Listed below are 9 crystals that contain magnesium together with their density, formation energy and volume per atom. These quantities were computed with PBEsol, and the calculations were run in GPAW 26.7.0. The mean atomic mass given in the table is not a result of the calculations. It follows directly from the chemical formula.

\begin{tabular}{lrrrr}
\hline
crystal & density (g/cm³) & formation energy (eV/atom) & volume per atom (Å³) & mean atomic mass (u) \\
\hline
MgZn2CdSn2O8 (C2/m) & 6.2 & -1.61 & 12.025 & 45 \\
Mg10AlAs (Amm2) & 2.3 & -0.03 & 21.145 & 29 \\
MgAg2SnSe4 (I-42m) & 5.2 & -0.44 & 26.743 & 84 \\
Mg2Ge (I4/mcm) & 3.3 & -0.12 & 20.469 & 40 \\
MgHfO3 (R3c) & 7.3 & -3.21 & 11.382 & 50 \\
MgPt (P2\_13) & 11.5 & -0.66 & 15.908 & 110 \\
Mg2Cu3Si (P6\_3/mmc) & 5.3 & -0.27 & 13.965 & 45 \\
MgHg3Te4 (P-43m) & 6.9 & -0.32 & 34.205 & 142 \\
MgZnGe2O6 (R3) & 5.6 & -1.95 & 9.894 & 33 \\
\hline
\end{tabular}

Among the crystals in the table, MgHg3Te4 has the largest volume per atom, at 34.205 Å³, and MgZnGe2O6 has the smallest volume per atom, at 9.894 Å³. The table shows a tendency for the formation energy to increase along with the volume per atom, such that crystals with a larger volume per atom mostly have a higher formation energy.

MgAg2SnSe4 and Mg2Ge do not follow the tendency. The volume per atom is 26.743 Å³ for MgAg2SnSe4 and 20.469 Å³ for Mg2Ge, so larger for MgAg2SnSe4, while the formation energy of MgAg2SnSe4 (-0.44 eV/atom) is lower than that of Mg2Ge (-0.12 eV/atom). A comparison of averages gives a mean volume per atom of 11.100 Å³ for the 3 crystals that contain oxygen, against 22.072 Å³ for all other entries.